## Films with (100) faces compared by ionisation energy and mean nearest-neighbour distance

Below you'll find ionisation energy and mean nearest-neighbour distance for 11 films with (100) faces. These are calculated values (PBEsol, run in the unnamed plane-wave code).

```
crystal,crystal structure,film,ionisation energy (eV),mean nearest-neighbour distance (Å)
Sr3SiO(100),Pnma,3.5 Å,2.475,2.55
Sc4AlN5(100),I4/m,6.9 Å,3.642,2.05
Sn2Pb3Te4Se(100),I4mm,6.7 Å,4.278,2.88
Zn3Hg3Te2Se4(100),–,"11 Å, Te at the surface",4.854,2.50
Mg2Zn2HgSe5(100),I-4m2,6.2 Å,5.388,2.47
GaInS2(100),Pmn2_1,5.7 Å,5.614,2.30
Ag3AsS4(100),Pmn2_1,15.5 Å,5.638,2.30
Sc2SeS2(100),I-4m2,7.6 Å,5.776,2.45
V2CuO6(100),P-1,6.9 Å,6.700,1.71
MgTaNbO6(100),P-42_1m,4.7 Å,7.986,1.87
WO3(100),P4/ncc,10.5 Å,8.598,1.78
```

At the top end for mean nearest-neighbour distance is Sn2Pb3Te4Se(100) with 2.88 Å. At the bottom is V2CuO6(100) with 1.71 Å. There is a general tendency for the mean nearest-neighbour distance to be smaller where the ionisation energy is higher, with some exceptions. Mg2Zn2HgSe5(100) doesn't fit that tendency. Its ionisation energy is higher than that of Sc4AlN5(100) (5.388 eV against 3.642 eV), yet its mean nearest-neighbour distance is larger (2.47 Å against 2.05 Å).